Computed electron affinity, band gap and ionisation energy in films with (001) faces

I ran revPBE calculations in SIESTA 5.4.2 for 6 films with (001) faces. The table gives the resulting electron affinity, band gap and ionisation energy for each of them. For the structures themselves I relied on a prior relaxation with PBE.

| crystal | crystal structure | film | electron affinity (eV) | band gap (eV) | ionisation energy (eV) |
|---|---|---|---|---|---|
| HfGeO4(001) | I4_1/a | 5.3 Å | 3.89 | 3.24 | 7.133 |
| KMnS2(001) | C2/c | 4.9 Å | 2.63 | 0.98 | 3.608 |
| YVO4(001) | I4_1/a | 8.5 Å | 4.35 | 2.66 | 7.010 |
| Sc2AlN3(001) | Immm | 13.9 Å | 2.10 | 0.72 | 2.826 |
| NiWO4(001) | P2/c | 7.4 Å | 6.37 | 0.56 | 6.928 |
| NaBiO2(001) | C2/c | 9.6 Å | 2.31 | 1.92 | 4.233 |

The largest band gap in the table belongs to HfGeO4(001) (3.24 eV), the smallest to NiWO4(001) (0.56 eV). On the whole, ionisation energy rises with band gap in this table, though not in every case. Compare KMnS2(001) with NiWO4(001): with band gap values of 0.98 eV and 0.56 eV, the band gap of KMnS2(001) is larger. Its ionisation energy, however, is lower, at 3.608 eV against 6.928 eV.